# Table of gap between filled and empty levels and maximum atomic spin moment for point defects in crystals that contain phosphorus

The unnamed code was used with PBEsol to calculate the gap between filled and empty levels and maximum atomic spin moment of the 10 point defects in crystals that contain phosphorus tabulated below.

```
crystal     crystal structure                                            defect  gap between filled and empty levels (eV)  max. spin moment of an atom (μB)
Mg2VGaP4                  I-4  V-on-Mg antisite (site 1 of 2), cell of 32 atoms                                       0.0                             1.382
AlIn6Sb4P3                R3m                        Ti-doped, cell of 42 atoms                                       0.0                             0.607
Cu3PSe4                 I-42m                        Mo-doped, cell of 40 atoms                                       0.0                             0.539
RuP2                     Pnnm                                            25% Co                                       0.0                             0.521
NbPS4                     I-4                        Mo-doped, cell of 48 atoms                                       0.0                             0.410
Na4TiP2O9                Cmme                        Mg-doped, cell of 32 atoms                                       0.0                             0.377
Li2PNO2                Cmc2_1                                           12.5% C                                       1.1                             0.342
AlGaP2Se8                  C2                                          12.5% Cl                                       0.1                             0.135
Cs4CdAsP                  R3m                        Bi-doped, cell of 28 atoms                                       0.3                             0.108
ZrTiP2Cl2                   –                 Ga-doped, sheet, cell of 36 atoms                                       0.1                             0.099
```

On the whole, maximum atomic spin moment and gap between filled and empty levels move in opposite directions: where the maximum atomic spin moment is larger, the gap between filled and empty levels tends to be smaller. Li2PNO2 with 12.5% C and Ga-doped ZrTiP2Cl2 go against this tendency. The maximum atomic spin moment of Li2PNO2 with 12.5% C is larger (0.342 μB compared with 0.099 μB), but its gap between filled and empty levels, at 1.1 eV, is larger than the 0.1 eV of Ga-doped ZrTiP2Cl2. At 1.382 μB, the maximum atomic spin moment of the V-on-Mg antisite in Mg2VGaP4 is the largest in the table, whereas that of Ga-doped ZrTiP2Cl2, at 0.099 μB, is the smallest.